# Defect formation energy, outward shift of the neighbours and maximum shift of a host atom of zirconium vacancies in crystals that contain tungsten

Let's start with the table. It has 6 zirconium vacancies in crystals that contain tungsten, and the defect formation energy, outward shift of the neighbours and maximum shift of a host atom for each come from calculations with PET-OMat-S in UPET.

| crystal | crystal structure | defect | defect formation energy (eV) | mean outward shift of neighbours (Å) | max. shift of a host atom (Å) |
|---|---|---|---|---|---|
| ZrWN2 | P-6m2 | Zr vacancy, cell of 31 atoms | 2.78 | -0.102 | 0.2 |
| ZrTiWSi6 | P2 | Zr vacancy, cell of 35 atoms | 3.52 | -0.106 | 0.2 |
| Zr4WC5 | R-3m | Zr vacancy (site 2 of 2), cell of 29 atoms | 8.44 | 0.121 | 0.1 |
| ZrWBC | R3m | Zr vacancy, cell of 27 atoms | 5.74 | -0.046 | 0.1 |
| ZrWC | P3m1 | Zr vacancy, cell of 26 atoms | 4.39 | 0.094 | 0.1 |
| ZrW2 | I4_1/amd | Zr vacancy, −2.4% biaxial strain in the (001) plane, cell of 23 atoms | 4.88 | -0.007 | 0.0 |

Among these crystals, the Zr vacancy in Zr4WC5 has the highest defect formation energy, 8.44 eV, while the Zr vacancy in ZrWN2 has the lowest, 2.78 eV. There's a tendency here. Where the outward shift of the neighbours is larger, the defect formation energy is usually higher as well. Not every crystal fits, though. The Zr vacancy in ZrWC has an outward shift of the neighbours of 0.094 Å against -0.046 Å for the Zr vacancy in ZrWBC, but its defect formation energy, at 4.39 eV, is lower than the 5.74 eV of the Zr vacancy in ZrWBC. Averaged over the 3 crystals that contain carbon, the defect formation energy is 6.19 eV, while the others come to 3.73 eV. These are neutral defects. Their energies are given for exchanging atoms with the pure elements.